The 10 point defects in crystals that contain nitrogen in the table below were calculated with r2SCAN in VASP 6.6.1, and for each we give the distance to the site's neighbours, change in volume per atom and density of states near the Fermi level.

| crystal | crystal structure | defect | mean distance to neighbours (Å) | change in volume (%) | DOS within 0.4 eV of the Fermi level (states/eV per atom) |
|---|---|---|---|---|---|
| W6MoN7 | P-6m2 | 14.3% Cl | 2.70 | 9.21 | 0.5 |
| Zr2NbCN2 | Imm2 | Cl-doped, cell of 30 atoms | 2.55 | 3.48 | 0.3 |
| Zr3HfN4 | Pm-3m | S-doped, cell of 64 atoms | 2.47 | 1.56 | 0.3 |
| NbCrN | P4/nmm | 25% Bi | 2.37 | 7.15 | 0.5 |
| ZrN | NiAs type | 25% C | 2.30 | 2.18 | 0.3 |
| ZrTi3N4 | Cmmm | 25% O | 2.27 | 1.19 | 0.4 |
| TaN | WC type | 5.56% Nb | 2.24 | 0.01 | 0.0 |
| Zr4HfN5 | I4/mmm | 25% Ti | 2.24 | -3.53 | 0.4 |
| HfTi4VN6 | P3m1 | 16.7% O | 2.22 | 1.20 | 0.5 |
| TiN | rock salt | 6.25% Nb | 2.17 | 0.86 | 0.4 |

At the top end of the distance to the site's neighbours values sits W6MoN7 with 14.3% Cl with 2.70 Å. At the bottom end is TiN with 6.25% Nb with 2.17 Å. Crystals with a larger distance to the site's neighbours tend to have a larger change in volume per atom as well, though not necessarily without exceptions. The trend does not hold for Zr4HfN5 with 25% Ti and TiN with 6.25% Nb. Although the distance to the site's neighbours of Zr4HfN5 with 25% Ti is larger (2.24 Å versus 2.17 Å), its change in volume per atom (-3.53 %) is smaller than that of TiN with 6.25% Nb (0.86 %). The mean distance to the site's neighbours is 2.22 Å among the 3 entries that contain titanium and 2.41 Å among those that do not.